### Mean nearest-neighbour distance and lattice parameter c for a set of crystals of space group R3m that contain nitrogen

For 9 crystals of space group R3m that contain nitrogen, the mean nearest-neighbour distance and lattice parameter c were calculated with WC, using GPAW, and are collected in the table below.

```
crystal	mean nearest-neighbour distance (Å)	c (Å)
NaCNO	1.511	15.08
NaCSN	1.643	16.50
GaBN2	1.654	14.45
NaSeCN	1.694	16.88
ScBN2	1.697	15.34
InBN2	1.699	15.50
NaSiNO	1.784	17.50
NaGeNO	1.877	17.68
AlGaPN	2.084	17.64
```

The lattice parameter c ranges from 14.45 Å for GaBN2 to 17.68 Å for NaGeNO. There is a general trend in the table. When the lattice parameter c is larger, the mean nearest-neighbour distance is in most cases larger as well.

The trend does not hold for NaCSN and ScBN2. Although NaCSN has the larger lattice parameter c, 16.50 Å compared with 15.34 Å, its mean nearest-neighbour distance of 1.643 Å is smaller than that of ScBN2, 1.697 Å. Consider NaCNO 15.08 Å, NaSiNO 17.50 Å, NaGeNO 17.68 Å. Replacing one element with the next one down its group raises the lattice parameter c at every step. Among the crystals, 3 contain boron. Their mean lattice parameter c is 15.10 Å, while the other crystals have a mean of 16.88 Å.